## Calculated mean nearest-neighbour distance and surface energy for a set of films with (11-20) faces

Calculations with the unnamed code at the PBE level supply the mean nearest-neighbour distance and surface energy of the 11 films with (11-20) faces assembled in the table.

| crystal | crystal structure | film | mean nearest-neighbour distance (Å) | surface energy (J/m²) |
|---|---|---|---|---|
| MgZn2O3(11-20) | P3m1 | 9.8 Å | 1.9443 | 1.01 |
| Si3GeSnC3(11-20) | P3m1 | 8.5 Å | 1.9587 | 0.87 |
| TiTaC2(11-20) | R-3m | 7.8 Å | 2.1266 | 3.48 |
| Sc2SeC(11-20) | R3m | 7.6 Å | 2.2057 | 0.66 |
| BaSrO2(11-20) | R-3m | 7.6 Å | 2.4038 | 0.77 |
| MnZn4Se5(11-20) | R3m | 6.1 Å | 2.4384 | 0.35 |
| CoAg(11-20) | R-3m | 5.4 Å | 2.4642 | 1.12 |
| CaSiGe(11-20) | R3m | 3.9 Å | 2.5631 | 0.76 |
| K4ZnSeC(11-20) | R3m | 8.3 Å | 2.6104 | 0.25 |
| GeTe(11-20) | R3m | 12.7 Å | 2.8066 | 0.23 |
| CdTe(11-20) | wurtzite | 7.0 Å | 2.8084 | 0.19 |

The data suggest that the mean nearest-neighbour distance is generally smaller in crystals whose surface energy is higher. One departure from the trend concerns CoAg(11-20) and Sc2SeC(11-20). Although the surface energy of CoAg(11-20) is higher, at 1.12 J/m² compared with 0.66 J/m², its mean nearest-neighbour distance is larger, 2.4642 Å against 2.2057 Å. Likewise, TiTaC2(11-20) has a higher surface energy than MgZn2O3(11-20), with 3.48 J/m² against 1.01 J/m², but its mean nearest-neighbour distance of 2.1266 Å is nonetheless larger than that of MgZn2O3(11-20), which is 1.9443 Å. At one end of the range of mean nearest-neighbour distances stands CdTe(11-20) with 2.8084 Å, at the other MgZn2O3(11-20) with 1.9443 Å.